# Calculated values of defect formation energy and maximum gap near the Fermi level for point defects in crystals that contain indium

I computed the defect formation energy and maximum gap near the Fermi level of 14 point defects in crystals that contain indium at the PBEsol level with Quantum ESPRESSO, and the table below summarizes the values.

```
crystal        crystal structure                                                defect  defect formation energy (eV)  max. gap near the Fermi level (eV)
AlInO3                       R32                   Al-on-In antisite, cell of 40 atoms                          −3.3                                 2.5
AlGa2InP4                  I-42m                     Li interstitial, cell of 33 atoms                           0.3                                 1.4
AlInCdO4                    Imma                     Al interstitial, cell of 29 atoms                           0.9                                 0.8
AlIn2Sb3                   I-4m2                   Sb-on-In antisite, cell of 30 atoms                           1.4                                 0.3
Al2InAsP2                   Imm2                   As-on-In antisite, cell of 30 atoms                           1.6                                 0.4
GaInAs2                      R3m                   As-on-Ga antisite, cell of 28 atoms                           1.7                                 0.4
Al2Ga2InAs5                  R3m  As vacancy (next to 1 Al and 3 In), cell of 29 atoms                           1.9                                 0.3
YSc3InN5                      Cm                     Li interstitial, cell of 31 atoms                           2.0                                 0.7
Cs2InAgBr3Cl3               Fmm2            Cl vacancy (4-fold site), cell of 29 atoms                           2.0                                 0.4
Sc2GaInO6                  P-3m1                   Ga-on-Sc antisite, cell of 30 atoms                           3.7                                 2.1
Ga3InO6                       Cm             O vacancy (site 4 of 6), cell of 29 atoms                           4.4                                 1.8
AlInCu2O4                  P-3m1                          In vacancy, cell of 31 atoms                           5.2                                 1.2
MgGaInO4                     R3m                          Mg vacancy, cell of 27 atoms                           9.2                                 1.7
GaInO3                       R32                          Ga vacancy, cell of 39 atoms                           9.4                                 1.7
```

The 7 crystals that contain oxygen have a mean maximum gap near the Fermi level of 1.7 eV, compared with 0.6 eV for the others. I could not identify a clear trend linking the maximum gaps near the Fermi level to the defect formation energies in this set.

The defects are neutral, and their energies are for atoms exchanged with the pure elements.